## Crystals of space group P4_2/mnm and their density, band gap and volume per atom

Each of the 6 crystals of space group P4_2/mnm below appears with its density, band gap and volume per atom, computed with PBEsol in the unnamed code.

```
crystal  density (g/cm³)  band gap (eV)  volume per atom (Å³)
Be                  1.89            0.0                  7.94
TiO2                4.28            1.9                 10.33
NiO                 5.75            0.0                 10.79
SnO2                6.85            0.9                 12.17
MgO                 2.69            3.4                 12.43
GaO                 5.01            0.0                 14.20
```

Between volume per atom and band gap, the table shows no evident trend.